The table below lists the minimum direct gap and electron affinity of 8 films that contain antimony, calculated with HSE03 in VASP. The geometries had been optimized with PBE prior to the calculations reported here.

```
crystal          crystal structure   film  minimum direct gap (eV)  electron affinity (eV)
Ba3Cd2Sb4(010)                C2/m  9.9 Å                    0.428                    3.33
InSb(110)              zinc blende  4.7 Å                    1.765                    3.61
Ga2SbP(100)                 Pmn2_1  8.3 Å                    2.036                    3.67
GaInSb2(11-20)                P3m1  9.1 Å                    1.397                    3.72
In3Sb2As(100)                 Imm2  9.2 Å                    1.155                    3.80
GaSb(110)              zinc blende  8.8 Å                    1.354                    3.84
GaIn2SbAs2(010)               Imm2  6.5 Å                    1.047                    4.06
B2SbP(11-20)                  P3m1  8.7 Å                    1.173                    4.32
```

The minimum direct gap and the electron affinity show no clear relation in this table. Among these crystals, B2SbP(11-20) has the largest electron affinity, at 4.32 eV, and Ba3Cd2Sb4(010) the smallest, at 3.33 eV.